## Minimum direct gaps for crystals that contain hafnium

We calculated the minimum direct gaps of 14 crystals that contain hafnium with PBEsol, using FLEUR, and the results are listed below. Before running these calculations, we relaxed all structures with PBE. Unlike the other columns, the mean atomic mass is taken from the formula and not from the calculations.

```
crystal    structure  minimum direct gap (eV)  mean atomic mass (u)
HfO2        P4_2/nmc                      4.6                    70
ZrHfO4        I4_1/a                      4.3                    56
ZrHfO4        P2_1/m                      4.2                    56
HfO2        P4_2/mnm                      3.8                    70
HfO2        fluorite                      3.6                    70
BaSrHf2O6      Fm-3m                      3.6                    68
KLaHf2O6      P4/mmm                      3.5                    63
ZrHfO4          R-3m                      3.5                    56
HfGeO4       P-42_1m                      2.2                    53
HfSnO4         P-4m2                      1.8                    60
HfPbSO2       P4/mmm                      1.5                    90
HfGe3O8         Pmmm                      1.0                    44
ZrHfSe4       P2_1/m                      0.7                    98
HfPbO4         P-4m2                      0.6                    75
```

HfO2 (P4_2/nmc) comes out on top in minimum direct gap, at 4.6 eV, while HfPbO4 sits at the bottom with 0.6 eV. Sorting by minimum direct gap does not bring any clear order into mean atomic mass for this set.